# Elastic constant C44 and maximum zone-centre phonon frequency without LO shift in a set of crystals of space group P4/mmm that contain chlorine

For 10 crystals of space group P4/mmm that contain chlorine, the elastic constant C44 and maximum zone-centre phonon frequency without LO shift were calculated with PET-MAD-S 1.6 using UPET 0.3.1, and the results are collected in the table below.

```
crystal     C44 (GPa)  max. phonon at Γ, no LO shift (cm⁻¹)
LiCuCl2          20.2                                   227
CsSnBrCl2         5.2                                    72
Rb5ICl4           4.5                                   167
LiAgCl2          11.2                                   207
Cs4WSnCl12        9.0                                   334
BaSrLi2Cl6       21.3                                   372
Cs5ICl4           5.4                                   154
Cs3K2Cl5          3.4                                   180
K5ICl4            5.5                                   198
K2ClF             8.9                                   230
```

Taken as a whole, the table suggests that a higher maximum zone-centre phonon frequency without LO shift usually accompanies a higher elastic constant C44. LiCuCl2 and Cs4WSnCl12 illustrate an exception: the elastic constant C44 of LiCuCl2 (20.2 GPa) is higher than that of Cs4WSnCl12 (9.0 GPa), but the maximum zone-centre phonon frequency without LO shift of LiCuCl2 (227 cm⁻¹) is lower than that of Cs4WSnCl12 (334 cm⁻¹). Of the crystals listed, BaSrLi2Cl6 has the highest maximum zone-centre phonon frequency without LO shift, at 372 cm⁻¹, and CsSnBrCl2 the lowest maximum zone-centre phonon frequency without LO shift, at 72 cm⁻¹.